This section reports minimum direct gaps of 12 crystals of three elements, computed with PBEsol in GPAW. Structures were taken from a prior relaxation with PBE. Unlike the other columns, the mean atomic mass is obtained from the formula and not computed.

| crystal | structure | mean atomic mass (u) | minimum direct gap (eV) |
|---|---|---|---|
| TaNbS5 | Cm | 62 | 0.8 |
| MgZn2Te3 | P3m1 | 90 | 1.1 |
| Sr2FeH6 | Fm-3m | 26 | 1.2 |
| NaAgO | I4/mmm | 49 | 1.3 |
| K8Te3Se | Pm-3m | 65 | 2.0 |
| Tl3As5O9 | P31m | 67 | 3.0 |
| GeCO4 | F-43m | 25 | 3.1 |
| Si3SnO8 | Fmm2 | 28 | 3.3 |
| Ta2Zn2O7 | C2/m | 55 | 3.4 |
| Si3GeO8 | Cmmm | 24 | 3.5 |
| CaBe3O4 | P-62c | 16 | 3.8 |
| Al3GaO6 | Cm | 25 | 3.8 |

The mean minimum direct gap is 3.1 eV over the 8 crystals that contain oxygen and 1.3 eV over all other entries. A larger minimum direct gap mostly goes with a lower mean atomic mass in this set. The tendency does not hold for Tl3As5O9 compared with Sr2FeH6. With a larger minimum direct gap (3.0 eV, against 1.2 eV for Sr2FeH6), Tl3As5O9 has a higher mean atomic mass, 67 u against 26 u.